**Computed density and mean nearest-neighbour distance for a set of crystals of three elements**

The following table gives calculated values for the density and mean nearest-neighbour distance of 16 crystals of three elements. The calculations were carried out in MACE 0.3.16 with MACE-MPA-0. We should point out that the mean atomic mass is simply obtained from the formula and was not calculated.

| crystal | structure | mean atomic mass (u) | density (g/cm³) | mean nearest-neighbour distance (Å) |
|---|---|---|---|---|
| MnP2O6 | P-31m | 24 | 4.088 | 1.78 |
| Sc2BN3 | P3m1 | 24 | 3.370 | 1.83 |
| VInO4 | I4_1/a | 38 | 5.551 | 1.84 |
| CuScO2 | R-3m | 35 | 4.447 | 1.91 |
| W2Si3C5 | P3m1 | 51 | 7.474 | 1.92 |
| ZnWO4 | P2/c | 52 | 7.472 | 1.92 |
| HfTiO | P2/m | 81 | 9.726 | 2.19 |
| AlGa7P8 | P-4m2 | 48 | 3.794 | 2.38 |
| Nb2SiC | P4/mmm | 56 | 6.710 | 2.41 |
| SrCaO2 | P4/mmm | 40 | 4.161 | 2.52 |
| In3Sb2N | P3m1 | 100 | 5.807 | 2.52 |
| NbVGa6 | C2/m | 70 | 7.631 | 2.64 |
| NaBiS2 | P4/mmm | 74 | 5.246 | 2.78 |
| AlInBi2 | R3m | 140 | 6.425 | 2.82 |
| Zr5Sb3As | P6_3/mcm | 100 | 7.742 | 2.86 |
| Pb2TeSe | P-4m2 | 155 | 5.807 | 3.02 |

Broadly speaking, the mean nearest-neighbour distance increases with the mean atomic mass in this set, so that a higher mean atomic mass generally means a larger mean nearest-neighbour distance. The tendency does not hold for every pair. Compare HfTiO and SrCaO2: HfTiO has the higher mean atomic mass (81 u against 40 u), while its mean nearest-neighbour distance is smaller (2.19 Å against 2.52 Å). One more exception can be observed. Here In3Sb2N shows a higher mean atomic mass than NaBiS2, with 100 u against 74 u, while the mean nearest-neighbour distance of In3Sb2N (2.52 Å) is smaller than that of NaBiS2 (2.78 Å). Of the crystals in the table, Pb2TeSe has the largest mean nearest-neighbour distance, 3.02 Å, and MnP2O6 has the smallest, 1.78 Å.